### Results for crystals that contain aluminium, band gaps

For 18 crystals that contain aluminium, the band gaps were computed with PBE in Quantum ESPRESSO. The table shows them. The structures used here were relaxed beforehand with PBEsol. The mean atomic mass is not an output of the calculations but is fixed by the formula.

| crystal | structure | mean atomic mass (u) | band gap (eV) |
|---|---|---|---|
| MnAlNi2 | P4/mmm | 50 | 0.00 |
| Al6Co2CuPt3 | Pmm2 | 77 | 0.00 |
| Hf5Al2C3 | R-3m | 98 | 0.00 |
| Al2RhRu | P4/mmm | 64 | 0.00 |
| LuAlO3 | I4/mcm | 50 | 0.00 |
| Zr4Al3C6 | P6_3/mmc | 40 | 0.00 |
| Al2GaInSb4 | Pm | 91 | 0.23 |
| Sc3AlInN5 | I4mm | 35 | 0.38 |
| Al4Sb2AsP | Pm | 57 | 0.42 |
| YSc4Al3N8 | Pm | 29 | 0.49 |
| AlAuF4 | Cmmm | 50 | 0.60 |
| AlBPN | R3m | 21 | 0.79 |
| Al2Cu2SeS3 | C2 | 45 | 1.52 |
| Al2InP3 | Imm2 | 44 | 1.55 |
| Al3InN4 | P4/mmm | 31 | 2.32 |
| Al4SiSnO10 | Amm2 | 26 | 3.81 |
| Y2ScAlO6 | R3 | 35 | 4.78 |
| LiAlO2 | P4_12_12 | 16 | 4.78 |

- There is a tendency for the band gap to be smaller in crystals whose mean atomic mass is higher.
- Compare Al4Sb2AsP with Zr4Al3C6: mean atomic mass 57 u against 40 u, band gap 0.42 eV against 0.00 eV. The mean atomic mass of Al4Sb2AsP is higher, and still its band gap is larger.
- Split the table by whether the crystals contain oxygen: the 4 that do average 3.34 eV in band gap, the others 0.59 eV.

The band gaps from PBE are usually smaller than measured band gaps.